A table of density of states near the Fermi level and defect formation energy for point defects in crystals that contain nitrogen

Using VASP with PBEsol, the density of states near the Fermi level and defect formation energy of 7 point defects in crystals that contain nitrogen were calculated, and they are listed in the following table.

| crystal | crystal structure | defect | DOS within 0.4 eV of the Fermi level (states/eV per atom) | defect formation energy (eV) |
|---|---|---|---|---|
| ZrHfN2 | R-3m | C interstitial, cell of 29 atoms | 0.279 | 4.343 |
| HfTi2CN2 | P3m1 | N vacancy (next to 3 Hf and 3 Ti), cell of 23 atoms | 0.351 | 3.189 |
| In6PN5 | P3m1 | N vacancy (site 4 of 5), cell of 35 atoms | 0.132 | 1.671 |
| ZrTi4N5 | C2/m | Zr-on-Ti antisite (site 1 of 2), cell of 30 atoms | 0.396 | 0.325 |
| Zr2Hf3N5 | R-3m | Hf-on-Zr antisite, cell of 30 atoms | 0.302 | -0.021 |
| MgSnN2 | P-6m2 | Li interstitial, cell of 33 atoms | 0.046 | -0.242 |
| Ti3CN2 | Immm | N-on-C antisite, cell of 30 atoms | 0.349 | -1.927 |

The defect formation energy of the C interstitial in ZrHfN2, 4.343 eV, is the highest value in the table, and that of the N-on-C antisite in Ti3CN2, -1.927 eV, is the lowest. Comparing the density of states near the Fermi level with the defect formation energy across the table reveals no clear pattern. Taking the 3 crystals that contain hafnium separately, their mean defect formation energy is 2.504 eV, compared with -0.043 eV for the remaining crystals. With a density of states near the Fermi level of 0.351 states/eV per atom, the N vacancy in HfTi2CN2 is very close to the N-on-C antisite in Ti3CN2 (0.349 states/eV per atom), but its defect formation energy of 3.189 eV differs clearly from the -1.927 eV of the N-on-C antisite in Ti3CN2.

All defects are neutral. Their energies refer to atoms exchanged with the pure elements.